Calculated degree of spin polarisation near the Fermi level and density of states near the Fermi level of crystals that contain manganese

All degree of spin polarisation near the Fermi level and density of states near the Fermi level values in the following table come from r2SCAN calculations in Quantum ESPRESSO 7.5. The table covers 20 crystals that contain manganese. For the structures themselves I relied on a prior relaxation with PBE.

```
crystal             degree of spin polarisation (%)  DOS within 0.2 eV of the Fermi level (states/eV per atom)
MnFeNi2 (P4/mmm)                               48.5                                                      0.539
TaMnN2 (P-6m2)                                 84.5                                                      0.247
MnNi2Mo (P4/mmm)                               17.4                                                      0.679
MnFeNi2 (Pmmm)                                 49.7                                                      0.554
MnFeCo3Pt3 (P4mm)                              56.9                                                      0.679
MnFeNiPd (Pmmm)                                48.0                                                      0.480
MnCoPt (P3m1)                                  62.8                                                      0.722
Mn6PdRuN2 (P4/mmm)                             19.7                                                      0.733
MnAl (P4/mmm)                                  38.6                                                      0.697
MnFe3Pd2Pt2 (P4mm)                             59.0                                                      0.592
MnFe2CoB2 (Cm)                                 52.1                                                      0.510
MnFeNiPt (Pmmm)                                48.6                                                      0.459
MnFeCo3Ni3 (P4mm)                              51.4                                                      0.637
MnFePd2 (P4/mmm)                               58.2                                                      0.533
MnCoNi (P3m1)                                  70.5                                                      0.902
MnO (wurtzite)                                100.0                                                      0.026
MnCoNiRu (Pmmm)                                 2.4                                                      1.070
Mn3CoSi4 (R3)                                  42.2                                                      0.438
MnZnNi2 (Pmmm)                                  0.9                                                      0.345
MnCoPd (P3m1)                                  66.4                                                      0.747
```

The highest density of states near the Fermi level in the table belongs to MnCoNiRu (1.070 states/eV per atom), the lowest to MnO (0.026 states/eV per atom). Sorting the table by degree of spin polarisation near the Fermi level does not bring the density of states near the Fermi level values into any recognizable order. I find a steady decrease in the density of states near the Fermi level along MnCoNi 0.902 states/eV per atom, MnCoPd 0.747 states/eV per atom, MnCoPt 0.722 states/eV per atom, a series in which just one element moves down a group.